Here are 14 crystals that contain oxygen with their bulk modulus and mean nearest-neighbour distance. Every value comes from a SevenNet-0 calculation run in SevenNet.

| crystal | bulk modulus (GPa) | mean nearest-neighbour distance (Å) |
|---|---|---|
| ZrSi2SnO8 (Immm) | 230 | 1.85 |
| Ta3NbO8 (P2/m) | 212 | 2.02 |
| ZrTiNbO6 (P3m1) | 211 | 2.12 |
| Zr2Hf2SiGe3O16 (P-4m2) | 195 | 1.80 |
| HfSiGePbO8 (Imm2) | 190 | 1.88 |
| CoRuBi2O6 (P4/mmm) | 174 | 2.11 |
| Ba2ZrTaO6 (P4/mmm) | 155 | 2.25 |
| Sc2Al3InCd3O12 (Cm) | 151 | 2.00 |
| AlAgO2 (R-3m) | 148 | 1.99 |
| MgZn6CdO8 (Pm) | 125 | 2.01 |
| TaInO2 (P-6m2) | 116 | 2.25 |
| LaScHf2O7 (C2/c) | 105 | 2.02 |
| SiGe3N4O2 (P1) | 84 | 1.74 |
| Be4Te3O (P-43m) | 63 | 1.99 |

Sorting the crystals by mean nearest-neighbour distance does not bring any clear order to their bulk moduli. Of all the crystals here, ZrSi2SnO8 has the highest bulk modulus (230 GPa) and Be4Te3O the lowest (63 GPa). Sc2Al3InCd3O12 and Be4Te3O have nearly the same mean nearest-neighbour distance, 2.00 Å and 1.99 Å, but clearly different bulk moduli: 151 GPa against 63 GPa.